Films that contain gallium: band gap, ionisation energy and surface energy

Here are the calculated band gap, ionisation energy and surface energy of 16 films that contain gallium. Method: PBE, run in VASP 6.6.1.

| crystal | crystal structure | film | band gap (eV) | ionisation energy (eV) | surface energy (J/m²) |
|---|---|---|---|---|---|
| LiGaS2(110) | I-42d | 4.0 Å | 3.107 | 6.44 | 0.310 |
| Al2GaIn2P5(010) | Cm | 4.0 Å | 2.015 | 5.68 | 0.557 |
| AlGa2N3(11-20) | P3m1 | 9.5 Å | 1.734 | 5.67 | 1.855 |
| GaAlN2(11-20) | R3m | 7.9 Å | 1.794 | 5.59 | 1.961 |
| GaAuTeS(11-20) | R3m | 4.3 Å | 1.827 | 5.54 | 0.027 |
| AlGa2P3(010) | Imm2 | 11.7 Å | 1.179 | 5.50 | 0.717 |
| Ga2Se3(010) | Cc | 18.0 Å | 1.192 | 5.44 | 0.295 |
| Al3GaInAs5(11-20) | R3m | 4.1 Å | 1.810 | 5.43 | 0.474 |
| AlGaIn2P4(11-20) | P3m1 | 10.1 Å | 1.538 | 5.40 | 0.537 |
| Al2GaAsN2(100) | P2_1 | 10.3 Å | 1.458 | 5.37 | 0.795 |
| AlGa2InAs4(11-20) | R3m | 6.2 Å | 0.407 | 5.08 | 0.566 |
| AlGa2As3(11-20) | P3m1 | 10.2 Å | 0.828 | 5.05 | 0.615 |
| GaAs(110) | zinc blende | 14.3 Å | 0.762 | 4.89 | 0.573 |
| GaIn2N3(100) | Cmc2_1 | 5.2 Å | 0.220 | 4.89 | 1.438 |
| AlGaCu2O4(11-20) | P-3m1 | 5.9 Å | 0.977 | 4.89 | 0.935 |
| TaGaC2(11-20) | R3m | 6.9 Å | 0.623 | 4.22 | 1.863 |

A larger band gap tends to go with a higher ionisation energy. AlGaIn2P4(11-20) is an exception. Its band gap is larger than that of AlGa2P3(010) (1.538 eV against 1.179 eV), but its ionisation energy is lower (5.40 eV against 5.50 eV). LiGaS2(110) has the largest band gap, at 3.107 eV. GaIn2N3(100) has the smallest band gap, at 0.220 eV.